Table of mean nearest-neighbour distance and surface energy for films with (11-20) faces that contain oxygen

This table holds 9 films with (11-20) faces that contain oxygen. Its columns give the mean nearest-neighbour distance and surface energy. All values came from MACE-MPA-0 calculations in MACE 0.3.16.

```
crystal	crystal structure	film	mean nearest-neighbour distance (Å)	surface energy (J/m²)
LaYO3(11-20)	P-3m1	7.6 Å	2.241	1.08
BaSrO2(11-20)	P-6m2	9.1 Å	2.514	0.71
AlGaCu2O4(11-20)	P-3m1	4.4 Å	1.836	1.14
BaRu2O6(11-20)	P-31m	7.9 Å	1.958	0.57
MgCd2O3(11-20)	P3m1	3.4 Å	1.988	0.64
TiO(11-20)	WC type	7.0 Å	2.061	1.44
LiAlO2(11-20)	R-3m	8.5 Å	1.893	1.88
Y2ScAlO6(11-20)	P-6m2	5.3 Å	1.976	1.07
CaAlInO4(11-20)	R3m	6.8 Å	1.973	0.63
```

LiAlO2(11-20) had the highest surface energy in the table, 1.88 J/m². BaRu2O6(11-20) had the lowest, 0.57 J/m². We looked for a link between surface energy and mean nearest-neighbour distance. The table showed none that was clear.